Below are 11 crystals of space group Pm with their longitudinal speed of sound, estimated Vickers hardness and bulk modulus. All values were calculated with PET-MAD-S 1.6 in UPET 0.3.1.

```
crystal         longitudinal speed of sound (km/s)  estimated Vickers hardness (GPa)  bulk modulus (GPa)
Al5GaSb4As2                                  4.770                                 5                55.4
AlInSbP                                      4.599                                 4                57.3
Ga6Sb3AsP2                                   4.579                                 6                58.9
GaIn3SbP3                                    4.469                                 4                59.4
Ga2In2SbP3                                   4.627                                 5                61.3
Al6Sb2AsP3                                   5.881                                 6                65.5
GaAl3As4                                     5.446                                 6                68.0
AlGa5As3P3                                   5.397                                 7                71.0
AlGaIn2P4                                    5.503                                 6                72.1
Si5Ge7                                       5.715                                 7                74.4
Al4Ga2In2As5N3                               5.542                                 7                89.7
```

There is a general tendency for the longitudinal speed of sound to be higher where the bulk modulus is higher. GaIn3SbP3 has a higher bulk modulus than Al5GaSb4As2 (59.4 GPa against 55.4 GPa), but its longitudinal speed of sound, 4.469 km/s, is lower than that of Al5GaSb4As2, 4.770 km/s. Likewise, AlGaIn2P4 has a bulk modulus of 72.1 GPa and Al6Sb2AsP3 one of 65.5 GPa, so the bulk modulus of AlGaIn2P4 is higher. Even so, the longitudinal speed of sound of AlGaIn2P4 (5.503 km/s) is lower than that of Al6Sb2AsP3 (5.881 km/s). The longitudinal speed of sound ranges from 4.469 km/s for GaIn3SbP3 up to 5.881 km/s for Al6Sb2AsP3. If you take the 6 crystals that contain antimony, their mean longitudinal speed of sound comes to 4.821 km/s, against 5.521 km/s for the remainder. Calculations of this kind can't tell us whether all of these crystals can actually be made, and some of them exist only on paper.